The table lists density and formation energy for 18 crystals of three elements, calculated at the SevenNet-0 level with SevenNet.

```
crystal            density (g/cm³)  formation energy (eV/atom)
Mn2Ni9Pt (Cmmm)             10.029                     -0.0659
Co5Ir3Mo8 (Fmm2)            12.343                     -0.1290
ZnNi3B (Pm-3m)               7.467                     -0.1370
Ga2Pt8Te (P4/mmm)           16.479                     -0.3437
Cr2CuS4 (P2/m)               4.148                     -0.5463
Pb3SeS2 (I4/mmm)             7.532                     -0.5473
SrCd2As2 (P-3m1)             5.751                     -0.6377
Ti2WSi2 (P4/mbm)             7.427                     -0.7384
ZrNb5N6 (Cmmm)               7.696                     -1.0854
Zn3Sn2O5 (R3m)               5.690                     -1.2299
Sc3InN4 (C2/c)               5.387                     -1.4254
Na5Br4Cl (I4/mmm)            2.933                     -1.7103
MgZn2O3 (C222)               4.536                     -1.8597
SnSiO4 (Fmmm)                2.500                     -2.0016
SrCO3 (Pnma)                 3.631                     -2.3421
LiNbO3 (C2/m)                3.897                     -2.4546
TaAlO4 (Cmmm)                7.108                     -2.9120
TiSiO4 (P2)                  2.311                     -2.9175
```

Crystals with a higher density mostly have a higher formation energy as well, though not without exception. Compare TaAlO4 with Cr2CuS4: the density is 7.108 g/cm³ against 4.148 g/cm³, while the formation energy is -2.9120 eV/atom against -0.5463 eV/atom, so the formation energy of TaAlO4 is lower despite its higher density. The formation energy of Mn2Ni9Pt, -0.0659 eV/atom, is the highest formation energy listed, while that of TiSiO4, -2.9175 eV/atom, is the lowest formation energy. For the 7 crystals that contain oxygen, the mean formation energy comes to -2.2453 eV/atom, while the other crystals give -0.6697 eV/atom.